### Maximum atomic spin moments of crystals that contain vanadium

Calculations with r2SCAN in the unnamed plane-wave code gave the maximum atomic spin moments of the 13 crystals that contain vanadium listed here. The crystal structures had been relaxed beforehand with PBE. The mean atomic mass was not a calculated result. It followed directly from the chemical formula.

\begin{tabular}{lrrr}
\hline
crystal & structure & mean atomic mass (u) & max. spin moment of an atom (μB) \\
\hline
NaVH3O & P-1 & 15.5 & 0.749 \\
Li2VO3 & Cc & 18.8 & 0.864 \\
HfTi2VO8 & Pmmm & 37.8 & 0.870 \\
TiV3O8 & Pmm2 & 27.4 & 0.888 \\
HfTiV2O8 & P2 & 38.0 & 0.898 \\
Hf3VO8 & P-4m2 & 59.5 & 0.933 \\
VO2 & C2/m & 27.6 & 0.952 \\
HfVN2 & Ama2 & 64.4 & 1.009 \\
BaVS3 & P6\_3/mmc & 56.9 & 1.129 \\
VSnS4 & Imma & 49.6 & 1.139 \\
HfTi2VS8 & Pmmm & 48.5 & 1.294 \\
Ti2Nb3VN6 & Cm & 42.5 & 1.316 \\
VBiO3 & R3m & 61.6 & 1.505 \\
\hline
\end{tabular}

The table showed a tendency for crystals of higher mean atomic mass to have a larger maximum atomic spin moment. Compared with Ti2Nb3VN6, Hf3VO8 had a higher mean atomic mass, 59.5 u against 42.5 u, but a smaller maximum atomic spin moment, 0.933 μB against 1.316 μB, contrary to the tendency. Another exception was found for HfVN2 and HfTi2VS8. Although HfVN2 had the higher mean atomic mass, at 64.4 u compared with 48.5 u for HfTi2VS8, its maximum atomic spin moment (1.009 μB) was smaller than that of HfTi2VS8 (1.294 μB). Divided into the 8 crystals that contain oxygen and the remaining ones, the table gave mean values of maximum atomic spin moment of 0.957 μB and 1.177 μB. The maximum atomic spin moment ranged from 0.749 μB for NaVH3O to 1.505 μB for VBiO3.